Here you find calculated density of states near the Fermi level and Fermi velocity for 7 crystals that contain germanium. The method is revPBE, and the program is SIESTA 5.4.2.

```
crystal     structure  DOS within 0.2 eV of the Fermi level (states/eV per atom)  mean Fermi velocity (×10⁵ m/s)
MoGe          WC type                                                        0.4                           3.749
TiTaSiGe           Cm                                                        0.5                           4.399
ScRuGe2       Heusler                                                        0.6                           4.090
TaGe      zinc blende                                                        0.9                           3.615
ZrTaGe2          R-3m                                                        0.6                           4.412
Ni2AuGe       Heusler                                                        0.7                           4.974
TiGe           P4/nmm                                                        0.7                           4.229
```

Knowing the Fermi velocity of a crystal in this table does not help you guess its density of states near the Fermi level. Of all crystals in the table, TaGe has the highest density of states near the Fermi level (0.9 states/eV per atom). MoGe has the lowest density of states near the Fermi level (0.4 states/eV per atom).